### Crystals of space group P-43m that contain phosphorus: band gap and formation energy

For 7 crystals of space group P-43m that contain phosphorus, we calculated the band gap and formation energy. The calculations used PBE and were carried out in Quantum ESPRESSO 7.5. No calculation was needed for the mean atomic mass. The chemical formula fixes it.

```
crystal   band gap (eV)  mean atomic mass (u)  formation energy (eV/atom)
Al4SbP3            0.58                  40.3                      -0.459
AlIn3P4            1.05                  61.9                      -0.325
Mg3Zn3P4           0.75                  39.3                      -0.280
In4AsP3            0.16                  78.4                      -0.231
Mg3Cu3P4           0.00                  38.7                      -0.209
In4SbP3            0.00                  84.2                      -0.170
Zn3Hg3P4           0.00                  92.2                       0.244
```

The band gap and the formation energy mostly pull in opposite directions. A larger band gap usually comes with a lower formation energy. AlIn3P4 and Al4SbP3 break the pattern. The band gap of AlIn3P4, 1.05 eV, is larger than the 0.58 eV of Al4SbP3. Even so, its formation energy is higher: -0.325 eV/atom against -0.459 eV/atom.

Measured band gaps are usually larger than those that PBE predicts.